## Energy above the bulk and minimum direct gap across a set of sheets that contain selenium

These 14 sheets that contain selenium are listed with their energy above the bulk and minimum direct gap, which we calculated with LDA in CP2K.

```
crystal               form  energy above the bulk (J/m²)  minimum direct gap (eV)
Ga2SeS            2 layers                          0.16                     1.72
GeSnSe2S2     single layer                          0.20                     0.38
ZrSnSe3S      single layer                          0.21                     0.98
Sn3Se4S2      single layer                          0.22                     0.79
TiSn2Se2S4    single layer                          0.23                     0.56
Zr2Se3S           2 layers                          0.25                     0.30
Mo2Te3Se          2 layers                          0.25                     1.08
ZrSe2             2 layers                          0.26                     0.98
Sb4Te3Se3         3 layers                          0.27                     0.16
Bi2Te2Se          2 layers                          0.27                     0.57
Bi2Sb4Te3Se6  single layer                          0.30                     0.97
Bi2TeSe2          3 layers                          0.31                     0.54
Sb2As2Te3Se3  single layer                          0.46                     0.46
Sb4Se3S3      single layer                          0.48                     1.06
```

Looking at energy above the bulk, the range runs from 0.16 J/m² for Ga2SeS up to 0.48 J/m² for Sb4Se3S3. Knowing the energy above the bulk here tells you little about the minimum direct gap. The 4 crystals that contain antimony have a mean energy above the bulk of 0.38 J/m². For the others it is 0.24 J/m².